## Minimum direct gaps of crystals of space group Pm-3m

Here you find calculated minimum direct gaps for 6 crystals of space group Pm-3m. The method is WC, and the program is Elk. The crystal structures were relaxed beforehand with another method, PBEsol. Note the difference: the mean atomic mass is not computed. It is fixed by the formula.

```
crystal,minimum direct gap (eV),mean atomic mass (u)
Sr3SbN,0.191,80
Ca3SbN,0.341,51
Mg3NF3,3.710,21
Li3BrO,4.332,23
Li3ClO,4.769,14
Li3OF,5.483,11
```

The minimum direct gap spans from 0.191 eV for Sr3SbN to 5.483 eV for Li3OF. As a rule, a larger minimum direct gap comes with a lower mean atomic mass. There may be exceptions. Take Li3BrO and Mg3NF3. The minimum direct gap of Li3BrO is larger (4.332 eV vs. 3.710 eV), but its mean atomic mass is higher (23 u vs. 21 u). This goes against the trend. The mean minimum direct gap is 4.861 eV for the 3 crystals that contain oxygen. It is 1.414 eV for the remaining crystals.